Computed electron affinity and band gap: films with (11-20) faces

We calculated the electron affinity and band gap for 9 films with (11-20) faces and collected the results in the table below. The method was HSE06@PBE, and the program was GPAW 26.7.0. As a first step, done beforehand, the crystal structures had been relaxed with PBEsol.

\begin{tabular}{lrrrr}
\hline
crystal & crystal structure & film & electron affinity (eV) & band gap (eV) \\
\hline
ZnS(11-20) & wurtzite & 9.5 Å & 3.1 & 3.85 \\
ZnCdSeS(11-20) & R3m & 10.0 Å & 3.8 & 2.49 \\
Si3Sn(11-20) & R3m & 4.0 Å, H-capped & 2.7 & 2.72 \\
BeO(11-20) & wurtzite & 5.4 Å & 1.2 & 7.51 \\
LiGaO2(11-20) & R-3m & 7.3 Å & 3.0 & 4.11 \\
Al2GaInN4(11-20) & P3m1 & 4.8 Å & 3.9 & 2.20 \\
Si2Ge(11-20) & P-3m1 & 3.9 Å, H-capped & 2.7 & 2.78 \\
Cs2HF(11-20) & R-3m & 8.6 Å & 0.7 & 3.12 \\
GaAlP2(11-20) & P3m1 & 5.8 Å & 4.3 & 1.84 \\
\hline
\end{tabular}

The band gap and the electron affinity tended to move in opposite directions. Crystals whose band gap was larger mostly had an electron affinity that was smaller. The trend breaks for ZnS(11-20) and Si3Sn(11-20). Although the band gap of ZnS(11-20) is larger (3.85 eV, compared with 2.72 eV for Si3Sn(11-20)), the electron affinity of ZnS(11-20) is larger (3.1 eV, compared with 2.7 eV).

The electron affinity was largest for GaAlP2(11-20) at 4.3 eV and smallest for Cs2HF(11-20) at 0.7 eV. The mean electron affinity was 3.7 eV for the 3 crystals that contain gallium and 2.4 eV for all the others.